**Mean nearest-neighbour distance and surface energy across films with (110) faces**

The table below lists the mean nearest-neighbour distance and surface energy of 14 films with (110) faces, calculated with MEAM in LAMMPS 22 Jul 2025.

\begin{tabular}{lrrrr}
\hline
crystal & crystal structure & film & mean nearest-neighbour distance (Å) & surface energy (J/m²) \\
\hline
NbC(110) & rock salt & 14.3 Å & 2.24 & 2.655 \\
AlPt(110) & CsCl type & 6.5 Å & 2.62 & 1.874 \\
Mo(110) & bcc & 13.2 Å & 2.73 & 2.844 \\
FePt(110) & P4/mmm & 3.8 Å & 2.55 & 2.732 \\
Fe3CoNi2(110) & Pmmm & 8.2 Å & 2.45 & 2.011 \\
Al2CoNi(110) & P4/mmm & 6.1 Å & 2.42 & 1.491 \\
Ni(110) & fcc & 8.6 Å & 2.45 & 2.182 \\
Pd8Mo(110) & I4/mmm & 17.4 Å & 2.73 & 1.623 \\
NiPd(110) & P4/mmm & 9.4 Å & 2.59 & 1.716 \\
Al7Co(110) & P2/m & 4.8 Å & 2.58 & 0.639 \\
TiN(110) & rock salt & 17.8 Å & 2.10 & 2.462 \\
NiPt(110) & P4/mmm & 7.6 Å & 2.58 & 2.179 \\
Pd(110) & fcc & 13.9 Å & 2.70 & 1.727 \\
MnNi(110) & P4/mmm & 8.3 Å & 2.48 & 0.952 \\
\hline
\end{tabular}

No consistent pattern links the mean nearest-neighbour distance to the surface energy among these crystals. A mean surface energy of 1.335 J/m² is found for the 3 crystals that contain aluminium, compared with 2.098 J/m² for all other entries.